Here we give the maximum atomic spin moment, work function and density of states near the Fermi level of 9 films with (10-10) faces. The values come from LDA calculations in SIESTA. The crystal structures were relaxed beforehand with PBE.

```
crystal         crystal structure    film  max. spin moment of an atom (μB)  work function (eV)  DOS within 0.2 eV of the Fermi level (states/eV per atom)
MnZnTe2(10-10)              P-3m1   3.6 Å                               4.3                4.83                                                       0.50
MnTe(10-10)             NiAs type  11.0 Å                               4.1                4.88                                                       0.74
MnFeTe2(10-10)              P-3m1  10.8 Å                               3.8                4.76                                                       1.01
CrSb(10-10)             NiAs type   7.0 Å                               3.3                4.96                                                       0.51
FeNi(10-10)                  R-3m   5.8 Å                               3.0                4.61                                                       1.20
Fe2Si(10-10)                P-3m1  13.6 Å                               2.5                4.72                                                       0.77
FeTe(10-10)             NiAs type  10.7 Å                               2.3                4.77                                                       1.24
FeGe(10-10)                P6/mmm  14.3 Å                               2.2                4.48                                                       0.77
CoAg(10-10)                  R-3m   3.9 Å                               1.9                4.78                                                       1.81
```

MnZnTe2(10-10) has the largest maximum atomic spin moment in the table, 4.3 μB. CoAg(10-10) has the smallest, 1.9 μB. In most cases, a crystal with a larger maximum atomic spin moment has a lower density of states near the Fermi level. This is a tendency, not a law. Among the departures from this tendency is FeNi(10-10). Its maximum atomic spin moment of 3.0 μB exceeds the 2.2 μB of FeGe(10-10), whereas its density of states near the Fermi level (1.20 states/eV per atom) is higher than the 0.77 states/eV per atom found for FeGe(10-10).